# Crystals of space group I4_1/amd compared by volume per atom and density

The following table gives calculated volume per atom and density for 11 crystals of space group I4_1/amd. The calculations used PET-OMAD-S and were carried out in UPET 0.3.1.

| crystal | volume per atom (Å³) | density (g/cm³) |
|---|---|---|
| LiNiO2 | 7.98 | 5.08 |
| ScAlN2 | 9.87 | 4.20 |
| NbO2 | 11.71 | 5.91 |
| LuVO4 | 12.88 | 6.23 |
| LuNbO4 | 14.11 | 6.51 |
| LuTaO4 | 14.20 | 8.18 |
| Al2Cu | 14.68 | 4.43 |
| Ge | 18.32 | 6.58 |
| AgSn | 20.77 | 9.06 |
| AuCl | 24.69 | 7.81 |
| Sb | 28.21 | 7.17 |

- The volume per atom spans a range from 7.98 Å³ for LiNiO2 up to 28.21 Å³ for Sb.
- Sorting by density and by volume per atom gives broadly similar orders, since crystals with a higher density tend to have a larger volume per atom.
- A counterexample: LuVO4 (density 6.23 g/cm³, volume per atom 12.88 Å³) and Al2Cu (density 4.43 g/cm³, volume per atom 14.68 Å³). The density of LuVO4 is higher, yet its volume per atom is smaller.
- Density is the mean atomic mass divided by the volume per atom. With the mass in u and the volume in Å³, multiplying by 1.6605 gives the density in g/cm³.
- Take LuVO4 12.88 Å³, LuNbO4 14.11 Å³, LuTaO4 14.20 Å³. Here one element steps down its group each time, and the volume per atom goes up every time.
- The mean volume per atom is 12.18 Å³ among the 5 crystals that contain oxygen and 19.42 Å³ among those that do not.